In the table I have put together the work function and density of states near the Fermi level of 6 films with (11-20) faces. I calculated every value myself in SIESTA at the BLYP level. For the geometry of each crystal I used structures relaxed earlier with PBE.

| crystal | crystal structure | film | work function (eV) | DOS within 0.2 eV of the Fermi level (states/eV per atom) |
|---|---|---|---|---|
| PtRh(11-20) | R-3m | 9.7 Å | 4.57 | 1.93 |
| TiCu(11-20) | WC type | 4.1 Å | 2.95 | 1.32 |
| TaS(11-20) | WC type | 6.5 Å | 3.43 | 0.69 |
| NbWCN(11-20) | P3m1 | 7.4 Å | 3.66 | 0.57 |
| Cr2SbAs(11-20) | P-6m2 | 5.7 Å | 4.10 | 0.55 |
| TaVC2(11-20) | R-3m | 9.2 Å | 3.59 | 0.46 |

At the top of the range for work function is PtRh(11-20) with 4.57 eV, and at the bottom is TiCu(11-20) with 2.95 eV. For these crystals, knowing the density of states near the Fermi level does not tell me much about the work function.